### Table of minimum direct gap and ionisation energy for films with (100) faces

I used VASP with r2SCAN+rVV10 to calculate the minimum direct gap and ionisation energy of 14 films with (100) faces, and the table lists the results. The structures used here had previously been relaxed with PBE.

| crystal | crystal structure | film | minimum direct gap (eV) | ionisation energy (eV) |
|---|---|---|---|---|
| HfO2(100) | – | 10 Å, O at the surface | 4.75 | 8.086 |
| SiSnSeO3(100) | – | 9 Å, Se at the surface | 0.55 | 5.327 |
| Al5As2N3(100) | I-4m2 | 7.1 Å | 0.22 | 3.935 |
| Al2O3(100) | C2/m | 17.4 Å | 5.13 | 7.206 |
| TiO2(100) | – | 9 Å, O at the surface | 2.79 | 8.090 |
| Hf2SeO3(100) | – | 10 Å, Se at the surface | 0.65 | 5.602 |
| TiSiO4(100) | Cmmm | 12.6 Å | 1.76 | 8.009 |
| YScN2(100) | – | 8 Å, Y at the surface | 0.18 | 2.883 |
| Sn3S2O4(100) | – | 7 Å, S at the surface | 0.62 | 6.420 |
| ZrO2(100) | P4_2/nmc | 9.1 Å | 3.53 | 5.322 |
| AlNO4(100) | I-4 | 9.2 Å | 3.21 | 7.722 |
| GaBP2(100) | P-4m2 | 15.8 Å | 0.38 | 4.947 |
| HfSnO4(100) | C2/m | 10.5 Å | 2.31 | 6.265 |
| Tl2CdSnTe4(100) | I-42m | 13.0 Å | 1.17 | 5.616 |

The minimum direct gap is largest for Al2O3(100) and smallest for YScN2(100), with values of 5.13 eV and 0.18 eV. The table shows a general trend of larger minimum direct gaps in crystals with higher ionisation energies. Sn3S2O4(100) does not fit this tendency: its ionisation energy is higher than that of ZrO2(100) (6.420 eV against 5.322 eV), yet its minimum direct gap is smaller (0.62 eV against 3.53 eV). Of the crystals in the table, 10 contain oxygen. Their mean minimum direct gap is 2.53 eV, compared with 0.49 eV for the remaining ones.